## Calculated refractive index, Debye temperature and birefringence for crystals of two elements

The table below lists the refractive index, Debye temperature and birefringence of 6 crystals of two elements, all calculated with PBEsol in VASP 6.6.1.

| crystal | structure | long-wavelength refractive index | elastic Debye temperature (K) | birefringence, extraordinary less ordinary index |
|---|---|---|---|---|
| RbI | rock salt | 1.693 | 110 | 0.0000 |
| LaCl3 | P6_3/m | 1.981 | 246 | 0.0902 |
| B2S3 | P3_121 | 2.581 | 410 | -0.1004 |
| CsH | rock salt | 1.816 | 152 | 0.0000 |
| K2Se | antifluorite | 1.833 | 192 | 0.0000 |
| KN3 | R-3m | 1.494 | 208 | 0.3843 |

The Debye temperature is highest for B2S3 (410 K) and lowest for RbI (110 K). On the whole, crystals with a higher refractive index also have a higher Debye temperature. The tendency is not without exceptions. CsH goes against this: its refractive index is higher than that of KN3 (1.816 against 1.494), yet its Debye temperature is lower (152 K against 208 K).